Surface energy and mean nearest-neighbour distance computed for films with (11-20) faces that contain tellurium

This table holds surface energy and mean nearest-neighbour distance for 14 films with (11-20) faces that contain tellurium, each obtained from PET-OMat-S calculations run in UPET 0.3.1.

```
crystal            crystal structure    film  surface energy (J/m²)  mean nearest-neighbour distance (Å)
CrTe(11-20)                NiAs type   8.2 Å                    0.4                                2.755
MgCdTe2(11-20)                  P3m1   6.9 Å                    0.2                                2.783
Mg3Te2S(11-20)                 P-3m1  10.0 Å                    0.5                                2.697
Sn5Te4Se(11-20)                 R-3m   6.6 Å                    0.4                                2.943
NaAuTe(11-20)               P6_3/mmc   9.4 Å                    0.1                                2.781
AgInTe2(11-20)                   R3m   4.7 Å                    0.1                                2.742
NiTe(11-20)                NiAs type   7.9 Å                    0.5                                2.550
PtTeS(11-20)                    P3m1   3.8 Å                    0.4                                2.345
MnCrTe2(11-20)                 P-3m1   8.4 Å                    0.4                                2.753
ZnCdTeSe(11-20)                 P3m1   4.3 Å                    0.1                                2.521
Sc2Ni2SnTe(11-20)                R3m   4.3 Å                    1.2                                2.458
ScCuTe2(11-20)                  P3m1   4.2 Å                    0.3                                2.634
Mg3TeSeS(11-20)                 P3m1  10.6 Å                    0.3                                2.528
Zn3TeSeS(11-20)                 P3m1   4.1 Å                    0.2                                2.375
```

Of all entries, Sn5Te4Se(11-20) reaches the largest mean nearest-neighbour distance (2.943 Å), while PtTeS(11-20) has the smallest (2.345 Å). In this set, mean nearest-neighbour distance shows no clear dependence on surface energy.